**A comparison of band gap, in-plane Young's modulus and mean nearest-neighbour distance among sheets that contain tin**

The table below lists the band gap, in-plane Young's modulus and mean nearest-neighbour distance of 12 sheets that contain tin, all calculated with r2SCAN in the unnamed code.

| crystal | band gap (eV) | in-plane Young's modulus (N/m) | mean nearest-neighbour distance (Å) |
|---|---|---|---|
| Si3SnSe4S4 | 0.63 | 92.20 | 2.414 |
| SiSnSe2S2 | 0.57 | 82.54 | 2.439 |
| SiSn3Se4S4 | 1.01 | 74.95 | 2.500 |
| Hf3SnS8 | 0.52 | 74.47 | 2.555 |
| Nb3SnS8 | 0.00 | 74.01 | 2.491 |
| NbSnS4 | 0.00 | 69.28 | 2.501 |
| Zr3SnS8 | 0.45 | 68.62 | 2.573 |
| NbSn3S8 | 0.00 | 66.49 | 2.529 |
| PbSnS2 | 1.83 | 49.85 | 2.593 |
| SnPbSeS | 1.58 | 48.51 | 2.653 |
| ZrSnP2Cl2 | 0.65 | 38.28 | 2.453 |
| SnTeS | 0.00 | 33.79 | 2.732 |

Sorting the crystals by in-plane Young's modulus reveals a general tendency for the mean nearest-neighbour distance to be smaller where the in-plane Young's modulus is higher. Comparing Hf3SnS8 with ZrSnP2Cl2 shows a departure from the tendency: Hf3SnS8 has the higher in-plane Young's modulus (74.47 N/m versus 38.28 N/m) but the larger mean nearest-neighbour distance (2.555 Å versus 2.453 Å).